This table lists the effective electron mass and minimum direct gap of 6 crystals that contain germanium, calculated with LDA in VASP. Structural relaxation was carried out separately, with PBE+D3(BJ), before the properties were computed. The mean atomic mass is determined by the formula and is therefore independent of the method used.

```
crystal           electron mass (mₑ)  minimum direct gap (eV)  mean atomic mass (u)
GeF2 (Pnma)                     1.01                      4.2                  36.9
Si3Ge3As2P4 (Cm)                0.30                      0.5                  48.0
MgGeBr6 (R3)                    0.49                      1.3                  72.0
ZnGeBr6 (R3)                    0.45                      1.3                  77.2
ZrGePb2O6 (Pmm2)                0.75                      2.1                  67.4
CaGeF4 (P4/nmm)                 0.78                      4.1                  31.4
```

Of the crystals listed, GeF2 has the largest minimum direct gap (4.2 eV) and Si3Ge3As2P4 the smallest (0.5 eV). The minimum direct gap and the effective electron mass broadly increase together: where the minimum direct gap is larger, the effective electron mass is usually larger.